We report the minimum direct gap and volume per atom of 9 crystals of space group P6_3/mmc, calculated at the PBE level with GPAW. Mean atomic mass is derived from composition, not from the calculations.

| crystal | mean atomic mass (u) | minimum direct gap (eV) | volume per atom (Å³) |
|---|---|---|---|
| Na3Sb | 47.7 | 0.411 | 29.7 |
| K3Sb | 59.8 | 0.420 | 43.8 |
| NaNbS2 | 45.0 | 1.365 | 18.0 |
| Na2O | 20.7 | 1.566 | 13.7 |
| AlCuS2 | 38.7 | 1.668 | 19.0 |
| InI | 120.9 | 2.115 | 53.9 |
| BaS | 84.7 | 2.637 | 40.3 |
| LaLuO3 | 72.4 | 3.234 | 16.4 |
| CaHCl | 25.5 | 3.718 | 17.4 |

We find the smallest volume per atom for Na2O, 13.7 Å³, and the largest for InI, 53.9 Å³. In general, volume per atom and mean atomic mass rise together in this set. An exception is AlCuS2, whose volume per atom of 19.0 Å³ exceeds that of LaLuO3 (16.4 Å³), yet whose mean atomic mass (38.7 u) is lower than that of LaLuO3 (72.4 u).